**Elastic constant C33, basal-plane thermal expansion coefficient at 300 K and elastic constant C11 of crystals of space group P3m1**

For 12 crystals of space group P3m1, this entry gives elastic constant C33, basal-plane thermal expansion coefficient at 300 K and elastic constant C11 as obtained from PET-OMAD-S calculations in UPET.

| crystal | C33 (GPa) | basal-plane thermal expansion coefficient at 300 K (×10⁻⁶/K) | C11 (GPa) |
|---|---|---|---|
| ScGaInN3 | 372 | 11.9 | 342.10 |
| GaInN2 | 300 | 5.4 | 240.01 |
| YScN2 | 208 | 8.9 | 193.15 |
| Si5Ge | 165 | 2.2 | 156.54 |
| Zn2BeS3 | 163 | 6.7 | 137.53 |
| Al2GaP3 | 157 | 2.8 | 147.93 |
| Al4AsP3 | 154 | 2.0 | 138.22 |
| Si3Sn | 147 | 5.6 | 120.48 |
| GaAlAs2 | 142 | 3.5 | 119.63 |
| Zn2SeS | 133 | 7.0 | 115.43 |
| AlInSbAs | 100 | 6.2 | 86.50 |
| HgCdTe2 | 66 | 3.3 | 56.25 |

A higher elastic constant C11 goes, on the whole, with a higher elastic constant C33. Compared with Zn2BeS3, Al2GaP3 has a higher elastic constant C11, 147.93 GPa against 137.53 GPa. Even so, its elastic constant C33 of 157 GPa is lower than that of Zn2BeS3, 163 GPa. A mean elastic constant C11 of 258.42 GPa holds for the 3 crystals that contain nitrogen. For the remaining crystals it is 119.83 GPa.